### Calculated bulk modulus and volume per atom for crystals of two elements

The table holds calculated bulk modulus and volume per atom. It covers 9 crystals of two elements. The calculations used BLYP in SIESTA 5.4.2. The mean atomic mass is not a calculated result. It follows from the formula.

| crystal | structure | bulk modulus (GPa) | volume per atom (Å³) | mean atomic mass (u) |
|---|---|---|---|---|
| WO3 | P6/mmm | 171.4 | 15.66 | 57.96 |
| NiSi | CsCl type | 158.3 | 12.08 | 43.39 |
| InF3 | ReO3 type | 85.7 | 18.83 | 42.95 |
| AlNi | CsCl type | 142.2 | 12.64 | 42.84 |
| MgF2 | fluorite | 114.6 | 10.70 | 20.77 |
| AlN | wurtzite | 181.2 | 10.95 | 20.49 |
| AlN | NiAs type | 218.1 | 8.97 | 20.49 |
| Si3N4 | I-43d | 231.7 | 10.09 | 20.04 |
| LiMg | CsCl type | 26.2 | 20.46 | 15.62 |

Of all entries, Si3N4 has the highest bulk modulus: 231.7 GPa. At the other end is LiMg, with 26.2 GPa. There is a negative tendency. Where the bulk modulus is higher, the volume per atom is mostly smaller. An exception: WO3 has a higher bulk modulus than MgF2 (171.4 GPa against 114.6 GPa). Its volume per atom is larger all the same (15.66 Å³ against 10.70 Å³). Of the crystals listed, 3 contain nitrogen. Mean bulk modulus: 210.3 GPa. Mean for the remainder: 116.4 GPa.

Volumes from BLYP tend to be slightly too large. So the densities are slightly too low.